### Densities of states near the Fermi level of crystals that contain nickel

Calculations with PBE in VASP 6.6.1 gave densities of states near the Fermi level for 8 crystals that contain nickel, as tabulated below. Before the calculations, each structure was relaxed with PBEsol. Mean atomic mass comes directly from the chemical formula, not from the calculations.

```json
[
  {"crystal": "FeNi3", "structure": "Cu3Au type", "mean atomic mass (u)": 58, "DOS within 0.2 eV of the Fermi level (states/eV per atom)": 0.755},
  {"crystal": "CoNiSi2", "structure": "P4/mmm", "mean atomic mass (u)": 43, "DOS within 0.2 eV of the Fermi level (states/eV per atom)": 0.528},
  {"crystal": "CoNiSiGe", "structure": "Pmm2", "mean atomic mass (u)": 55, "DOS within 0.2 eV of the Fermi level (states/eV per atom)": 0.516},
  {"crystal": "YNi2B2C", "structure": "I4/mmm", "mean atomic mass (u)": 40, "DOS within 0.2 eV of the Fermi level (states/eV per atom)": 0.477},
  {"crystal": "Al3Ni", "structure": "C2/m", "mean atomic mass (u)": 35, "DOS within 0.2 eV of the Fermi level (states/eV per atom)": 0.466},
  {"crystal": "Ni2CuPdSn4", "structure": "P2/m", "mean atomic mass (u)": 95, "DOS within 0.2 eV of the Fermi level (states/eV per atom)": 0.455},
  {"crystal": "CoNiSiGe", "structure": "Pmn2_1", "mean atomic mass (u)": 55, "DOS within 0.2 eV of the Fermi level (states/eV per atom)": 0.344},
  {"crystal": "CoNiSi2Ge2", "structure": "R3m", "mean atomic mass (u)": 53, "DOS within 0.2 eV of the Fermi level (states/eV per atom)": 0.207}
]
```

Values of density of states near the Fermi level range from 0.207 states/eV per atom for CoNiSi2Ge2 to 0.755 states/eV per atom for FeNi3. In this table, mean atomic mass and density of states near the Fermi level show no clear relation. The 3 entries that contain germanium have an average density of states near the Fermi level of 0.356 states/eV per atom, compared with 0.536 states/eV per atom for all other entries.